### Table of density, volume per atom and density of states near the Fermi level for crystals of four elements

I used GPAW with PBE to calculate the density, volume per atom and density of states near the Fermi level for 13 crystals of four elements. The table gives the values I obtained.

| crystal | density (g/cm³) | volume per atom (Å³) | DOS within 0.2 eV of the Fermi level (states/eV per atom) |
|---|---|---|---|
| LaPt2B2C (I4/mmm) | 11.402 | 13.659 | 0.379 |
| ZnAlNi6C2 (P4/mmm) | 7.245 | 10.739 | 0.536 |
| SrHfNi2Sb2 (R3m) | 7.722 | 22.472 | 0.255 |
| CaCuTeO (Pmmm) | 4.433 | 23.151 | 0.455 |
| NaSr2CBr (P4mm) | 3.129 | 30.793 | 0.309 |
| Ti4ZnPbC2 (P-6m2) | 6.836 | 14.820 | 0.486 |
| Si3GeSn2C4 (P3m1) | 4.941 | 14.867 | 0.111 |
| ZrTaSi2Ge2 (C2) | 7.993 | 16.398 | 0.276 |
| ZrNbPb2O6 (R3m) | 8.097 | 14.243 | 0.391 |
| CdSnTeSe (R3m) | 6.486 | 28.015 | 0.150 |
| NbWSiC (P4/mmm) | 9.625 | 13.666 | 0.601 |
| Ba2HfTaO6 (P4/mmm) | 8.358 | 14.505 | 0.202 |
| Cu3AsP2Cl2 (Fmm2) | 3.978 | 20.786 | 0.443 |

- Crystals with a higher density mostly have a smaller volume per atom, though this is a tendency and not a strict rule.
- For Ba2HfTaO6 and ZnAlNi6C2, the relation is reversed. The density of Ba2HfTaO6 is higher (8.358 g/cm³ against 7.245 g/cm³), but its volume per atom is larger (14.505 Å³ against 10.739 Å³).
- Density is the mean atomic mass divided by the volume per atom. For Ba2HfTaO6 the mean atomic mass is 73.0 u, and for ZnAlNi6C2 it is 46.9 u. This is why Ba2HfTaO6 is denser than ZnAlNi6C2, even though its volume per atom is larger.